# Calculation results for crystals that contain arsenic, mean nearest-neighbour distance and density

Tblite was used with GFN1-xTB to calculate the mean nearest-neighbour distance and density of 14 crystals that contain arsenic. The table gives the results.

| crystal | mean nearest-neighbour distance (Å) | density (g/cm³) |
|---|---|---|
| In7Sb2As5 (R3m) | 2.668 | 5.6 |
| In8As7P (Pm) | 2.618 | 5.5 |
| Ga5InSbAs5 (P3m1) | 2.502 | 5.3 |
| In3As2P (P6_3mc) | 2.603 | 5.3 |
| Al3Ga5As8 (Cm) | 2.450 | 4.6 |
| Al3Ga4As7 (Cm) | 2.444 | 4.6 |
| Al10GaInAs12 (Amm2) | 2.416 | 4.2 |
| Al2GaInAs2P2 (P3m1) | 2.399 | 4.1 |
| AlGaAsP (R3m) | 2.429 | 3.8 |
| AlGa2AsP2 (P3m1) | 2.425 | 3.7 |
| Al7Sb2As2P3 (R3m) | 2.402 | 3.6 |
| B3AsN2 (P-6m2) | 1.719 | 3.4 |
| Al3InAsP3 (R3m) | 2.410 | 3.3 |
| Al2AsP (Pmc2_1) | 2.390 | 3.1 |

Where the density is higher, the mean nearest-neighbour distance is mostly larger too. Al10GaInAs12 is an exception. Its density is higher than that of AlGaAsP, 4.2 g/cm³ against 3.8 g/cm³. Yet its mean nearest-neighbour distance is smaller, 2.416 Å against 2.429 Å. The mean nearest-neighbour distance is largest for In7Sb2As5 and smallest for B3AsN2. The values are 2.668 Å and 1.719 Å.